### Minimum direct gap, ionisation energy, electron affinity and mean nearest-neighbour distance of films that contain calcium

The minimum direct gap, ionisation energy, electron affinity and mean nearest-neighbour distance below are computed values. We got them with PBEsol in the unnamed code, for 19 films that contain calcium.

| crystal | crystal structure | film | minimum direct gap (eV) | ionisation energy (eV) | electron affinity (eV) | mean nearest-neighbour distance (Å) |
|---|---|---|---|---|---|---|
| BaSrCa2Sb2O(100) | I4mm | 4.8 Å | 0.8 | 2.45 | 1.664 | 2.6877 |
| Sr2Ca2Bi2O(100) | Imm2 | 9.6 Å | 0.3 | 2.97 | 2.701 | 2.6942 |
| Ca4As2O(100) | I4/mmm | 9.0 Å | 0.8 | 3.05 | 2.294 | 2.5485 |
| SrCa4O5(010) | C2/m | 6.8 Å | 2.3 | 3.59 | 1.315 | 2.2292 |
| BaCaCu2O3(100) | – | 13 Å, Ca at the surface | 1.6 | 4.00 | 2.530 | 1.9487 |
| CaZnO2(11-20) | R-3m | 8.0 Å | 1.4 | 4.03 | 2.663 | 2.1297 |
| SrCaCd4Sb4(010) | C2/m | 7.0 Å | 0.4 | 4.10 | 3.725 | 2.9027 |
| Ca2PtO4(100) | Pbam | 8.6 Å | 0.5 | 4.12 | 3.787 | 2.0780 |
| Ca2PN3(001) | Cmce | 11.2 Å | 2.6 | 4.25 | 1.600 | 1.8741 |
| CaCu2O3(100) | Pmmn | 8.1 Å | 0.5 | 4.30 | 3.881 | 1.9022 |
| SrCaTe2(110) | P4/mmm | 9.7 Å | 1.7 | 4.53 | 2.835 | 3.1725 |
| Ca2SF2(11-20) | – | 10 Å, Ca at the surface | 3.1 | 4.63 | 1.525 | 2.3673 |
| Ca6Pb4S5F10(11-20) | – | 10 Å, Pb at the surface | 2.3 | 5.03 | 2.770 | 2.3742 |
| CaC2(001) | I4/mmm | 6.3 Å | 2.2 | 5.77 | 3.813 | 1.6682 |
| Ca2Ge3O8(110) | C2/m | 10.3 Å | 3.1 | 6.43 | 3.396 | 1.8913 |
| Ca2BrCl3(11-20) | P-6m2 | 4.7 Å | 4.7 | 6.75 | 2.018 | 2.6538 |
| SrCaF4(110) | – | 8 Å, Ca at the surface | 5.7 | 6.89 | 1.182 | 2.3172 |
| CaF2(311) | fluorite | 11.4 Å | 5.9 | 7.31 | 1.445 | 2.2271 |
| SrCa2F6(10-10) | P-3m1 | 6.8 Å | 6.2 | 7.59 | 1.513 | 2.2296 |

Now compare the ionisation energy with the minimum direct gap. A higher ionisation energy mostly comes with a larger minimum direct gap. Here's an exception. The ionisation energy of CaCu2O3(100), 4.30 eV, is higher than the 3.59 eV of SrCa4O5(010). Even so, the minimum direct gap of CaCu2O3(100) is smaller: 0.5 eV, where SrCa4O5(010) has 2.3 eV. Which crystal has the highest ionisation energy? That's SrCa2F6(10-10), at 7.59 eV. The lowest belongs to BaSrCa2Sb2O(100), at 2.45 eV. Average the ionisation energy over the 5 crystals that contain fluorine. You get 6.29 eV. Over the rest, 4.31 eV.